## Computed change in volume per atom, distance to the site's neighbours and substitution energy of cadmium-doped crystals

Calculated values of change in volume per atom, distance to the site's neighbours and substitution energy follow for 9 cadmium-doped crystals. Method: PET-MAD-S 1.6. Program: UPET 0.3.1.

\begin{tabular}{lrrrrr}
\hline
crystal & crystal structure & defect & change in volume (\%) & mean distance to neighbours (Å) & substitution energy (eV) \\
\hline
ZnHgSe2 & P3m1 & Cd-doped, cell of 32 atoms & 1.468 & 2.646 & 0.12 \\
In3Ni2 & P-3m1 & Cd-doped, cell of 30 atoms & 0.032 & 2.680 & 0.41 \\
LiZn & Fd-3m & Cd-doped, cell of 32 atoms & 1.900 & 2.740 & -0.05 \\
InPt5P & P4/mmm & Cd-doped, cell of 28 atoms & -0.047 & 2.864 & 0.59 \\
Mg4Ag3Au & Im-3m & Cd-doped, cell of 32 atoms & 0.397 & 2.894 & 0.41 \\
TiAg & P4/nmm & Cd-doped, cell of 32 atoms & 0.305 & 2.939 & -0.10 \\
Li & hcp & Cd-doped, cell of 48 atoms & -1.708 & 2.986 & -0.77 \\
YCu & CsCl type & Cd-doped, cell of 32 atoms & 1.446 & 3.107 & -0.14 \\
BaHg & CsCl type & Cd-doped, cell of 32 atoms & -0.017 & 3.648 & 0.44 \\
\hline
\end{tabular}

The substitution energy of Cd-doped InPt5P is the highest in the set (0.59 eV). The substitution energy of Cd-doped Li is the lowest (-0.77 eV). The substitution energy does not follow the distance to the site's neighbours in any clear way in this set.

The defect energies assume neutral defects. Atoms added or removed come from or go to the pure elements.